In the table, 14 crystals of space group Cm that contain selenium are given with their volume per atom and Debye temperature, which were obtained from SevenNet-0 calculations in SevenNet 0.13.0.

| crystal | volume per atom (Å³) | elastic Debye temperature (K) |
|---|---|---|
| Al3GaSe6 | 22.9 | 261 |
| ScAlGaInSe6 | 24.0 | 175 |
| Hf2Sn2SeS7 | 24.1 | 211 |
| Mg5Se2S3 | 24.6 | 319 |
| Ga2Se2S | 24.9 | 208 |
| Zr4Se3S5 | 25.0 | 225 |
| ZnGaAgSe3 | 25.2 | 189 |
| Zn5Te3Se2 | 27.1 | 198 |
| SnPb2SeS2 | 27.5 | 148 |
| MgCd4HgSe3S3 | 27.7 | 187 |
| MgCd4HgSe4S2 | 28.4 | 183 |
| Hg2SeS | 28.9 | 131 |
| In2Se2S | 30.4 | 158 |
| Zn2PbTe2Se | 31.9 | 123 |

The largest volume per atom in the table is found for Zn2PbTe2Se (31.9 Å³), the smallest for Al3GaSe6 (22.9 Å³). When the crystals are compared by volume per atom, those with the larger values are mostly found to have a lower Debye temperature. An exception is found for Zr4Se3S5 and ScAlGaInSe6: the volume per atom of Zr4Se3S5 is larger (25.0 Å³ against 24.0 Å³), yet its Debye temperature is higher (225 K against 175 K). The mean volume per atom is 24.2 Å³ for the 4 crystals that contain gallium and 27.6 Å³ for all others.